# Computed band gaps across crystals that contain phosphorus

We calculated the band gaps for 11 crystals that contain phosphorus using HSE06 in VASP, and the results are gathered in the table. Be aware that the structures were not relaxed with the same method. The relaxation was done earlier with r2SCAN. Unlike the other columns, the mean atomic mass comes from the formula alone and needs no calculation.

| crystal | band gap (eV) | mean atomic mass (u) |
|---|---|---|
| Ga4SbP3 (P-43m) | 1.103 | 62 |
| CsP2H5O8 (P-1) | 7.657 | 20 |
| Al8Sb3As3P2 (P3m1) | 0.887 | 54 |
| AlGaIn2AsP3 (Amm2) | 1.587 | 62 |
| MgSnP2 (R3m) | 0.441 | 51 |
| PtP2 (C2/c) | 0.662 | 86 |
| Al2AsP (R3m) | 2.066 | 40 |
| YPO4 (I4_1/amd) | 7.852 | 31 |
| AlGa4P5 (I-4m2) | 2.278 | 46 |
| AlGaTlP3 (P3m1) | 1.340 | 66 |
| AlGa2P3 (P3m1) | 2.274 | 43 |

At 7.852 eV, YPO4 tops the table in band gap, while MgSnP2 sits at the bottom with 0.441 eV. There is a general tendency for a higher mean atomic mass to go with a smaller band gap. Do not expect it to hold for every pair. The trend does not hold for AlGaTlP3 compared with MgSnP2. Although AlGaTlP3 has the higher mean atomic mass, 66 u against 51 u, its band gap of 1.340 eV is larger than the 0.441 eV of MgSnP2. Not every crystal here has been made, and these calculations cannot tell which ones can be. Some exist only on paper.